We calculated the density and mean nearest-neighbour distance of 10 crystals of space group Pm that contain carbon with r2SCAN in the unnamed plane-wave code, and the table summarizes the results. Keep in mind that the mean atomic mass is taken from the formula and is not an outcome of the calculations.

```
crystal         density (g/cm³)  mean nearest-neighbour distance (Å)  mean atomic mass (u)
Ta2AlCN2                 10.613                                2.072                    71
Ta2VCN2                  11.526                                2.059                    75
Si7SnC8                   3.888                                1.893                    26
SiC3N4                    3.348                                1.489                    15
Ge3SnC4                   5.963                                1.806                    48
Si7GeC8                   3.603                                1.887                    23
Si4Ge3Sn2Pb2C5            6.120                                2.082                    65
Si4Ge3SnPb3C5             6.514                                2.086                    71
Ta4Nb3MoC6               11.375                                2.177                    84
Si7PbC8                   4.640                                1.896                    31
```

Crystals with a higher mean atomic mass mostly have a larger mean nearest-neighbour distance as well, though this is a tendency and not a strict rule. Compare Ta2VCN2 with Si4Ge3Sn2Pb2C5. Although Ta2VCN2 has the higher mean atomic mass (75 u versus 65 u), its mean nearest-neighbour distance of 2.059 Å is smaller than the 2.082 Å of Si4Ge3Sn2Pb2C5. Down the group, the mean nearest-neighbour distance rises steadily: Si7GeC8 1.887 Å, Si7SnC8 1.893 Å, Si7PbC8 1.896 Å.